## Crystals of space group I-42m compared by formation energy and volume per atom

This table gives calculated formation energy and volume per atom of 9 crystals of space group I-42m. The calculations were done with MACE-MPA-0+D3(BJ) in MACE 0.3.16. The mean atomic mass needs no calculation, since it follows from each formula.

\begin{tabular}{lrrr}
\hline
crystal & formation energy (eV/atom) & mean atomic mass (u) & volume per atom (Å³) \\
\hline
CaZrAl2O6 & -3.28 & 28 & 9.9 \\
SrZrAl2O6 & -3.25 & 33 & 10.2 \\
LaLuAl2O6 & -3.55 & 46 & 10.4 \\
ZrAl2PbO6 & -2.78 & 45 & 10.6 \\
BaZrAl2O6 & -3.11 & 38 & 10.9 \\
ZrHf2SnO8 & -3.22 & 58 & 11.4 \\
TiTa2SnO8 & -2.66 & 55 & 11.7 \\
NaLaHf2O6 & -3.50 & 61 & 13.2 \\
AgIO4 & -0.35 & 50 & 16.4 \\
\hline
\end{tabular}

The largest volume per atom belongs to AgIO4 with 16.4 Å³, the smallest volume per atom to CaZrAl2O6 with 9.9 Å³. For most crystals, the larger the volume per atom, the higher the mean atomic mass. BaZrAl2O6 and LaLuAl2O6 go against this. BaZrAl2O6 has the larger volume per atom (10.9 Å³ against 10.4 Å³), yet its mean atomic mass, 38 u, is lower than that of LaLuAl2O6, 46 u. A further case is AgIO4 against ZrHf2SnO8. Although AgIO4 has the larger volume per atom (16.4 Å³ versus 11.4 Å³), its mean atomic mass is lower, at 50 u compared with 58 u for ZrHf2SnO8. Crystals that contain aluminium, 5 in number, average 10.4 Å³ in volume per atom, compared with 13.2 Å³ for the rest. Down the group, the volume per atom increases steadily: CaZrAl2O6 9.9 Å³, SrZrAl2O6 10.2 Å³, BaZrAl2O6 10.9 Å³.